Maximum instantaneous d-shell moment and maximum lasting d-shell moment across crystals of four elements

Here are 8 crystals of four elements with their maximum instantaneous d-shell moment and maximum lasting d-shell moment. The values come from PBEsol+DMFT calculations run in w2dynamics. The atomic positions and cells were relaxed with HSE06 first, and the calculations here were run on those structures. The calculations assume a paramagnet at 600 K.

| crystal | structure | max. instantaneous moment of a d shell (μB) | max. lasting moment of a d shell (μB) |
|---|---|---|---|
| NaFeSb2O6 | R3 | 4.7 | 4.708 |
| Li2TaNbSe6 | R3 | 1.7 | 0.045 |
| NaFeBi2O6 | R3 | 4.7 | 4.704 |
| SrSc2TiO6 | P4/mmm | 1.2 | 0.000 |
| Ca2YRuO6 | C2/m | 2.7 | 2.395 |
| NaFeAs2O6 | R3 | 4.7 | 4.693 |
| Ba2ScRuO6 | Fm-3m | 2.6 | 2.312 |
| ZrMnIrSi | F-43m | 1.7 | 0.105 |

Going up in maximum instantaneous d-shell moment, the maximum lasting d-shell moment mostly goes up as well: a larger maximum instantaneous d-shell moment tends to come with a larger maximum lasting d-shell moment. Going down the group in NaFeAs2O6 4.693 μB, NaFeSb2O6 4.708 μB, NaFeBi2O6 4.704 μB, the maximum lasting d-shell moment doesn't follow one direction all the way.